## Calculated elastic constant C44, formation energy and mean nearest-neighbour distance for crystals of space group P4/mmm

The table below lists the elastic constant C44, formation energy and mean nearest-neighbour distance of 8 crystals of space group P4/mmm, all of which I calculated with PBE in VASP.

```
crystal    C44 (GPa)  formation energy (eV/atom)  mean nearest-neighbour distance (Å)
KNaAu2          12.4                       −0.26                                 3.16
Hf2CN          178.3                       −1.45                                 2.29
CsCdIBr2         8.1                       −1.23                                 3.10
YCd4BiO4        26.0                       −1.18                                 2.35
LaPt2Sn         16.6                       −0.74                                 3.06
Sr2ZrPbO6       59.9                       −2.44                                 2.27
YScN2          138.4                       −1.74                                 2.36
NaLiTa2O6       70.7                       −2.62                                 2.15
```

On the whole, the elastic constant C44 is lower where the mean nearest-neighbour distance is larger. Hf2CN has a larger mean nearest-neighbour distance than NaLiTa2O6 (2.29 Å against 2.15 Å), yet its elastic constant C44 is higher: 178.3 GPa against 70.7 GPa. I find the highest elastic constant C44 for Hf2CN and the lowest for CsCdIBr2, at 178.3 GPa and 8.1 GPa respectively. YCd4BiO4 and YScN2 have nearly the same mean nearest-neighbour distance, 2.35 Å and 2.36 Å, but clearly different elastic constants C44: 26.0 GPa and 138.4 GPa. Some of these crystals exist only on paper, and calculations like these do not show whether all of them can be made.